Change in volume per atom and distance to the site's neighbours of point defects in crystals that contain germanium

The table below gives change in volume per atom and distance to the site's neighbours for 14 point defects in crystals that contain germanium, all calculated with PBE using GPAW 26.7.0.

```
crystal,crystal structure,defect,change in volume (%),mean distance to neighbours (Å)
W3MoSi6Ge2,Imm2,16.7% Zn,1.22,2.68
SiGe,zinc blende,12.5% As,0.37,2.48
Si2Ge3Sn,Imm2,"C-doped, +2.4% biaxial strain in the (001) plane, cell of 30 atoms",-2.63,2.16
CdGeN2,R3m,"In-doped, cell of 28 atoms",0.79,2.14
Si8GeSn,R3m,"Al-doped, cell of 40 atoms",-1.12,2.43
MoSiGe,I4mm,"Mn-doped, cell of 27 atoms",-1.01,2.65
Zr2SiGe,P2_1/m,25% Nb,-3.14,2.78
Si2Ge3Pb,P3m1,"As-doped, +0.75% biaxial strain in the (0001) plane, cell of 24 atoms",0.24,2.63
Ge3C2,Cm,12.5% B,0.87,1.86
TiPtGe,half-Heusler,"Ir-doped, cell of 24 atoms",-0.09,2.56
Si5Ge6Pb,P3m1,"As-doped, cell of 36 atoms",0.17,2.49
Si5Ge2C,R3m,"As-doped, cell of 32 atoms",0.24,2.42
YAl2Ge2,P-3m1,"Si-doped, cell of 30 atoms",-0.43,2.52
Si6GeSn5,P3m1,"Sb-doped, cell of 36 atoms",0.52,2.71
```

Change in volume per atom does not follow distance to the site's neighbours in any obvious way in these data. Of all entries, W3MoSi6Ge2 with 16.7% Zn has the largest change in volume per atom, at 1.22 %, and Zr2SiGe with 25% Nb has the smallest, at -3.14 %.